Calculations with PBE in CP2K were carried out for 9 films that contain aluminium, and the resulting density of states near the Fermi level and work function are collected in the table.

| crystal | crystal structure | film | DOS within 0.2 eV of the Fermi level (states/eV per atom) | work function (eV) |
|---|---|---|---|---|
| Al4CuRu(100) | P4/nmm | 8.3 Å | 0.39 | 4.28 |
| Al2Ni3Sb2(010) | Cm | 9.8 Å | 0.53 | 4.53 |
| Nb3Al8(110) | C2/m | 10.6 Å | 0.56 | 4.36 |
| TiAl4(100) | C2/m | 7.2 Å | 0.73 | 4.35 |
| TiAl4Cu(100) | P4/nmm | 4.0 Å | 0.74 | 3.90 |
| Ti2Al3Ir(010) | – | 12 Å, Ir at the surface | 0.77 | 4.19 |
| Al2Co3(0001) | – | 10 Å, Al at the surface | 0.87 | 4.33 |
| Ca2Sc4Al3(11-20) | – | 7 Å, Ca at the surface | 1.05 | 3.29 |
| Sc2Al(11-20) | P6_3/mmc | 12.2 Å | 1.24 | 3.71 |

In terms of density of states near the Fermi level, Sc2Al(11-20) comes out on top with 1.24 states/eV per atom, and Al4CuRu(100) at the bottom with 0.39 states/eV per atom. A larger work function mostly goes together with a lower density of states near the Fermi level in this table. A counterexample is given by Nb3Al8(110) and Al4CuRu(100). Although Nb3Al8(110) has the larger work function (4.36 eV against 4.28 eV), a higher density of states near the Fermi level is obtained for it (0.56 states/eV per atom against 0.39 states/eV per atom).